### Calculated formation energy and mean nearest-neighbour distance of crystals of space group Pmn2_1

SevenNet-l3i5 calculations performed in SevenNet 0.13.0 provide the formation energy and mean nearest-neighbour distance of the 10 crystals of space group Pmn2_1 collected here. The mean atomic mass is included for reference. It is derived from the formula rather than from the calculations.

```
crystal    formation energy (eV/atom)  mean nearest-neighbour distance (Å)  mean atomic mass (u)
CoNiGe2                         -0.28                               2.3501                  65.7
Zn3WN4                          -0.29                               1.9498                  54.5
Co2SiGe                         -0.37                               2.3110                  54.6
Ni2SiGe                         -0.41                               2.3284                  54.5
Pd2SiGe                         -0.50                               2.5080                  78.4
Ir2SiGe                         -0.51                               2.4740                 121.3
Pt4Si3Ge                        -0.63                               2.4350                 117.2
TaAsO4                          -1.95                               1.9066                  53.3
Ca2Zr2SO5                       -2.95                               2.1989                  37.5
ZrHfO4                          -3.41                               2.1060                  55.6
```

A higher mean atomic mass is, for most entries, accompanied by a larger mean nearest-neighbour distance. One exception concerns ZrHfO4 and Ni2SiGe. The mean atomic mass is higher for ZrHfO4 (55.6 u) than for Ni2SiGe (54.5 u), whereas the mean nearest-neighbour distance is smaller for ZrHfO4 (2.1060 Å) than for Ni2SiGe (2.3284 Å). Pd2SiGe and TaAsO4 mark the two ends of the mean nearest-neighbour distance range, at 2.5080 Å and 1.9066 Å respectively.